This table collects our MACE-MPA-0 results for the volume per atom, formation energy and Debye temperature of 9 crystals of space group Pm. We run all calculations in MACE. Whether all of these crystals can be made lies outside what such calculations show, and some are known only on paper.

| crystal | volume per atom (Å³) | formation energy (eV/atom) | elastic Debye temperature (K) |
|---|---|---|---|
| Si4Ge3Sn3PbC5 | 17.5 | 0.46 | 311 |
| ScNbNi2 | 15.4 | −0.30 | 286 |
| TaNbMo2As8 | 17.6 | −0.39 | 406 |
| NiPt3Si3Ge | 14.9 | −0.58 | 330 |
| PtIr3Si3Ge | 15.0 | −0.63 | 355 |
| MgCd5Se3S3 | 27.7 | −0.74 | 195 |
| Hf2Ta3NbC6 | 11.6 | −0.80 | 605 |
| TiNbTe2Se2 | 27.2 | −0.80 | 178 |
| LuYSc2O6 | 13.6 | −3.68 | 463 |

We see Debye temperature and volume per atom move in opposite directions in most rows: a crystal with a higher Debye temperature usually has a smaller volume per atom. TaNbMo2As8 and ScNbNi2 go against this tendency: TaNbMo2As8 has the higher Debye temperature (406 K against 286 K), yet its volume per atom is larger, 17.6 Å³ against 15.4 Å³. TiNbTe2Se2 gives the lowest Debye temperature we find in this table, 178 K, while Hf2Ta3NbC6 gives the highest Debye temperature, 605 K.